For 12 films with (10-11) faces, the mean nearest-neighbour distance and surface energy were calculated with PET-OMAD-S in UPET. The values are collected in the following table.

```
crystal	crystal structure	film	mean nearest-neighbour distance (Å)	surface energy (J/m²)
SiC4(10-11)	R-3m	4.8 Å	1.5207	1.8
TiO2(10-11)	P3_121	7.8 Å	1.8031	0.3
AlB2(10-11)	P6/mmm	12.2 Å	1.9061	1.7
HfCu2P2(10-11)	P-3m1	8.6 Å	2.3198	1.7
As3P(10-11)	R-3m	10.8 Å	2.3852	0.2
Y2C(10-11)	R-3m	12.2 Å	2.3923	0.9
CaZn2P2(10-11)	P-3m1	9.2 Å	2.4468	1.1
CdIr4(10-11)	R-3m	4.7 Å	2.5567	2.3
SrAl2Si2(10-11)	P-3m1	9.8 Å	2.5928	1.0
PdIr(10-11)	R-3m	9.4 Å	2.6401	2.2
GeSb2Te2Se2(10-11)	R-3m	11.0 Å	2.7272	0.3
InAuSn(10-11)	R-3m	8.0 Å	2.7366	0.7
```

Knowing the surface energy of a crystal in this table gives no clear indication of its mean nearest-neighbour distance. With 2.3 J/m², the surface energy of CdIr4(10-11) is the highest in the table. That of As3P(10-11), 0.2 J/m², is the lowest.